**Calculated band gaps of crystals that contain cadmium**

The table lists the band gaps of 10 crystals that contain cadmium, as calculated with HSE06 in VASP. Structural relaxation was carried out in advance with PBEsol. Mean atomic masses are obtained from the formulas alone and were not calculated.

| crystal | mean atomic mass (u) | band gap (eV) |
|---|---|---|
| Cd3TeSe2 (I4/mmm) | 103.80 | 0.00 |
| Cd4Pb2Se3S3 (P3m1) | 99.76 | 1.80 |
| Mg2ZnCdTe4 (Cm) | 92.10 | 2.35 |
| ZnCd3Se2S2 (P3m1) | 78.08 | 1.74 |
| SrCd2P2 (P-3m1) | 74.88 | 1.66 |
| Zn2CdHgS4 (P3m1) | 71.50 | 1.83 |
| Ta2CdO6 (P4_2/mnm) | 63.37 | 4.21 |
| MgZn2Cd2O5 (Cm) | 45.99 | 1.99 |
| LiCdCl3 (cubic perovskite) | 45.14 | 3.32 |
| HfCdB2O6 (R-3) | 40.85 | 5.80 |

The band gap ranges from 0.00 eV for Cd3TeSe2 to 5.80 eV for HfCdB2O6. Where the band gap is larger, the mean atomic mass is, as a rule, lower.

An exception is formed by Cd4Pb2Se3S3 and SrCd2P2: the band gap of Cd4Pb2Se3S3 (1.80 eV) is larger than that of SrCd2P2 (1.66 eV), yet its mean atomic mass (99.76 u) is higher than that of SrCd2P2 (74.88 u). Although Cd4Pb2Se3S3 and Zn2CdHgS4 have almost equal band gaps, 1.80 eV and 1.83 eV, their mean atomic masses are clearly different, at 99.76 u and 71.50 u. For the 3 crystals that contain oxygen, the band gap averages 4.00 eV, whereas the remaining crystals average 1.81 eV.